The workflow computed mean nearest-neighbour distance and elastic constant C11 for 8 elemental crystals. It used WC as the method and Quantum ESPRESSO 7.5 as the program. The results are collected in the following table.

```
crystal,mean nearest-neighbour distance (Å),C11 (GPa)
Y (fcc),3.52,62
V (bcc),2.56,290
Ni (fcc),2.45,318
Au (fcc),2.89,192
La (fcc),3.65,44
Pd (fcc),2.75,244
W (bcc),2.74,542
C (P6_3/mmc),1.54,1185
```

Crystals with a larger mean nearest-neighbour distance mostly have a lower elastic constant C11. W and V are an example of an exception. Although the mean nearest-neighbour distance of W is larger, at 2.74 Å against 2.56 Å, its elastic constant C11 is higher, at 542 GPa against 290 GPa. The elastic constant C11 ranges from 44 GPa for La to 1185 GPa for C.